Calculated values only: density of states near the Fermi level and mean nearest-neighbour distance of 16 crystals of space group R3m, obtained with Quantum ESPRESSO at the PBEsol level. No calculation lies behind the mean atomic mass. It is fixed by the composition in the formula.

```
crystal	mean atomic mass (u)	DOS within 0.2 eV of the Fermi level (states/eV per atom)	mean nearest-neighbour distance (Å)
B2AsN	28	0.058	1.71
SiGe5C2	52	0.116	2.12
AlB3Sb2N2	41	0.117	1.91
Ge5Sn3	90	0.119	2.55
ZnSiSb2	84	0.217	2.57
Hg2AsF	124	0.228	2.49
Li4Au2SiSn	71	0.248	2.59
ZrTaCN	75	0.295	2.22
ZrTiCN	41	0.299	2.19
Ti3VWC5	44	0.315	2.12
ZrNbCN	53	0.329	2.23
Nb2AlC	56	0.386	2.34
Ta3Nb2C5	79	0.439	2.10
CuS	48	0.743	2.21
CoNi2Cu	60	1.008	2.44
Mn2NiCu	58	1.231	2.40
```

For these entries, mean nearest-neighbour distance and density of states near the Fermi level appear unrelated. Splitting the table, the 3 crystals that contain copper give a mean density of states near the Fermi level of 0.994 states/eV per atom, and the remaining ones 0.244 states/eV per atom.